VASP calculations with r2SCAN provided the density of states near the Fermi level, mean nearest-neighbour distance and formation energy of the 14 crystals of space group Pmm2 in the table.

| crystal | DOS within 0.2 eV of the Fermi level (states/eV per atom) | mean nearest-neighbour distance (Å) | formation energy (eV/atom) |
|---|---|---|---|
| Al3BSb4 | 0.299 | 2.55 | 0.331 |
| InNi3Cu3Sn | 0.641 | 2.43 | 0.311 |
| Cu5AgSn2 | 0.239 | 2.65 | 0.056 |
| Ni2Cu3AgSn2 | 0.419 | 2.63 | 0.054 |
| Ag5AuSn2 | 0.284 | 2.94 | −0.003 |
| In2Ni3Cu3 | 0.495 | 2.55 | −0.045 |
| Ni3Cu3Sn2 | 0.492 | 2.58 | −0.055 |
| TiTa2MoSi4 | 0.405 | 2.59 | −0.288 |
| CoNiPtSi3 | 0.517 | 2.32 | −0.309 |
| ZrTi2WSi4 | 0.493 | 2.56 | −0.353 |
| Ti3WSi4 | 0.443 | 2.62 | −0.357 |
| Zr2TiVSi4 | 0.473 | 2.57 | −0.521 |
| TiNbCN | 0.649 | 2.21 | −0.837 |
| TaNb3CN3 | 0.453 | 2.19 | −1.038 |

TiNbCN has the highest density of states near the Fermi level in the table, 0.649 states/eV per atom. The lowest value, 0.239 states/eV per atom, belongs to Cu5AgSn2. In general, the mean nearest-neighbour distance is smaller where the density of states near the Fermi level is higher. In2Ni3Cu3 departs from this tendency: its density of states near the Fermi level is higher than that of TaNb3CN3 (0.495 states/eV per atom against 0.453 states/eV per atom), yet its mean nearest-neighbour distance is larger (2.55 Å against 2.19 Å). The 3 crystals in the table that contain silver differ in mean density of states near the Fermi level from the others: 0.314 states/eV per atom compared with 0.487 states/eV per atom.